Using VASP at the AM05 level, we have calculated the volume per atom and density of 13 crystals that contain tantalum, and the table below sets them side by side. We should add that the mean atomic mass does not come from the calculations, since it is fixed by the chemical formula alone.

```
crystal	mean atomic mass (u)	volume per atom (Å³)	density (g/cm³)
TaW6 (I4/mmm)	183.43	15.71	19.389
TaNbW12 (Cmmm)	177.14	15.72	18.716
Ta3NbC4 (I4/mmm)	85.47	10.96	12.952
Ta3NbC4 (P2/c)	85.47	10.96	12.950
Ta2MoCN2 (Amm2)	82.98	11.14	12.373
TaMoN2 (Pmm2)	76.23	10.24	12.366
TaNbN2 (Imm2)	75.47	10.69	11.717
ZrTaCN (R3m)	74.55	11.40	10.856
TaSi2 (Fddd)	79.04	14.26	9.205
TaMoSi2Ge2 (I4_1md)	79.72	14.54	9.107
TiTaVSi6 (P2)	49.81	13.46	6.145
TaVO5 (I4mm)	44.56	17.06	4.337
Ta3VS10 (Amm2)	65.31	27.59	3.931
```

Of the crystals in the table, TaW6 has the highest density, 19.389 g/cm³, and Ta3VS10 the lowest, 3.931 g/cm³. In most cases, a crystal with a higher mean atomic mass also has a higher density, though this should be read as a tendency rather than a strict rule. The tendency does not hold for TaMoSi2Ge2 and TaNbN2. With a higher mean atomic mass (79.72 u against 75.47 u), TaMoSi2Ge2 still has a lower density (9.107 g/cm³ against 11.717 g/cm³). Density is the mean atomic mass over the volume per atom, so the heavier atoms of TaMoSi2Ge2 are outweighed by the space they fill. Each takes up 14.54 Å³, against 10.69 Å³ in TaNbN2, and this is why TaMoSi2Ge2 is the less dense crystal. Among the crystals, 3 contain vanadium. Their density averages 4.804 g/cm³, and that of the others averages 12.963 g/cm³.